Crystals of space group Pmm2 that contain zinc: density of states near the Fermi level and lattice parameter c

For a first look at crystals of space group Pmm2 that contain zinc, the table shows the density of states near the Fermi level and lattice parameter c of 8 of them, as calculated with PBEsol in Quantum ESPRESSO 7.5.

| crystal | DOS within 0.2 eV of the Fermi level (states/eV per atom) | c (Å) |
|---|---|---|
| Hf3Zn | 0.879 | 5.225 |
| Nb3Zn | 0.979 | 5.305 |
| ZnIn2Pd | 0.304 | 5.144 |
| ZnPdPb2 | 0.378 | 6.116 |
| ZnCd2Pd | 0.308 | 4.917 |
| ZnHg2Pd | 0.325 | 4.948 |
| Ti3Zn | 1.034 | 4.888 |
| Zr3Zn | 1.029 | 5.273 |

For this set of crystals, there is no clear link between the density of states near the Fermi level and the lattice parameter c. Look at the series Ti3Zn 1.034 states/eV per atom, Zr3Zn 1.029 states/eV per atom, Hf3Zn 0.879 states/eV per atom. Only one element is swapped, each time for the next one down its group, and the density of states near the Fermi level goes down every time. The highest density of states near the Fermi level belongs to Ti3Zn (1.034 states/eV per atom), and the lowest to ZnIn2Pd (0.304 states/eV per atom).